This table collects 11 crystals that contain nitrogen together with their minimum direct gaps. The values come from calculations with HSE06@PBE, run in GPAW. Keep in mind that the structures were first relaxed with LDA, and only then were the values calculated with another method. Unlike the other columns, the mean atomic mass is not calculated from the crystal structure but from the formula alone.

```
crystal    structure  minimum direct gap (eV)  mean atomic mass (u)
Os2P2NCl          Pc                    1.146                 81.98
Hf2GeN4       P2_1/m                    2.821                 69.38
Y3In5N8         Cmm2                    2.075                 59.55
Sn3N4         P6_3/m                    1.462                 58.88
GaIn3N4           Cm                    1.064                 58.78
SrZrN2          R-3m                    1.798                 51.71
HfSi2N4           Pm                    3.947                 41.53
Al2GaInN4      P-42m                    3.259                 36.82
HfSi5N8           Pm                    4.516                 30.78
Al2GaN3       P6_3mc                    4.747                 27.62
AlB5N6            Cm                    7.128                 13.76
```

Crystals with a higher mean atomic mass mostly have a smaller minimum direct gap. Hf2GeN4 and GaIn3N4 go against this. With 69.38 u, Hf2GeN4 has the higher mean atomic mass (for GaIn3N4 it is 58.78 u), but the minimum direct gap of Hf2GeN4, 2.821 eV, is larger than that of GaIn3N4, 1.064 eV.